For 11 crystals that contain oxygen, the table gives the Young's modulus and elastic constant C33 as calculated with SevenNet-0 in SevenNet.

\begin{tabular}{lrr}
\hline
crystal & Young's modulus (GPa) & C33 (GPa) \\
\hline
SnO2 (P3\_221) & 20.9 & 50 \\
La2RuBiO6 (R3) & 53.2 & 71 \\
Li3SbO4 (I4/mmm) & 159.9 & 78 \\
Mg2Cu3O5 (I-4m2) & 55.1 & 98 \\
LiGa2AgO4 (P3m1) & 63.8 & 145 \\
TaPb2BiO6 (R-3) & 101.3 & 146 \\
Li2IrOsO6 (R-3) & 137.3 & 182 \\
Hf3WO8 (P-4m2) & 135.5 & 205 \\
TaInO2 (P-6m2) & 62.3 & 236 \\
Sr2HfTiO6 (P4/mmm) & 244.8 & 324 \\
Mg2Al3GaO8 (R-3m) & 215.0 & 337 \\
\hline
\end{tabular}

The table shows a tendency for elastic constant C33 and Young's modulus to rise together. One departure is seen for TaInO2, whose elastic constant C33 of 236 GPa is higher than the 78 GPa of Li3SbO4, while its Young's modulus of 62.3 GPa is lower than the 159.9 GPa of Li3SbO4. Mg2Al3GaO8 shows the highest elastic constant C33 in the table, at 337 GPa, while SnO2 has the lowest, at 50 GPa.